Crystals with the Heusler structure: lattice parameter a and elastic constant C12

Calculated values of lattice parameter a and elastic constant C12 are tabulated for 15 crystals with the Heusler structure. The method is PBEsol and the program VASP 6.6.1. The mean atomic mass is not a calculated result. It follows from the formula.

| crystal | a (Å) | mean atomic mass (u) | C12 (GPa) |
|---|---|---|---|
| Cs2IBr | 8.789 | 118.16 | 7.4 |
| Ca2AgSb | 7.440 | 77.45 | 27.8 |
| Lu2MgGa | 7.046 | 110.99 | 53.6 |
| YPd2Pb | 6.782 | 127.24 | 101.1 |
| LuTlCu2 | 6.490 | 126.61 | 85.0 |
| AgAuPd2 | 6.309 | 129.42 | 167.8 |
| ZrNi2Sn | 6.229 | 81.83 | 144.6 |
| Ti2PtMo | 6.210 | 96.69 | 128.8 |
| ScZn2Ni | 6.096 | 58.60 | 113.4 |
| ScTaFe2 | 6.055 | 84.40 | 109.8 |
| MgZnCu2 | 5.992 | 54.19 | 95.5 |
| LiGa2Ru | 5.983 | 61.86 | 121.0 |
| NbGaFe2 | 5.842 | 68.58 | 163.1 |
| GaFeCo2 | 5.636 | 60.86 | 180.8 |
| AlFe2Si | 5.552 | 41.69 | 160.4 |

Where the elastic constant C12 is higher, the lattice parameter a is mostly smaller. Compare AgAuPd2 with MgZnCu2: the elastic constant C12 is 167.8 GPa and 95.5 GPa respectively, so AgAuPd2 has the higher elastic constant C12, yet its lattice parameter a is larger (6.309 Å against 5.992 Å). ZrNi2Sn and ScTaFe2 are a further exception. ZrNi2Sn has the higher elastic constant C12 (144.6 GPa against 109.8 GPa), yet its lattice parameter a of 6.229 Å is larger than that of ScTaFe2, which is 6.055 Å. For the 4 crystals that contain iron, the mean elastic constant C12 is 153.5 GPa. The remaining crystals give 95.1 GPa.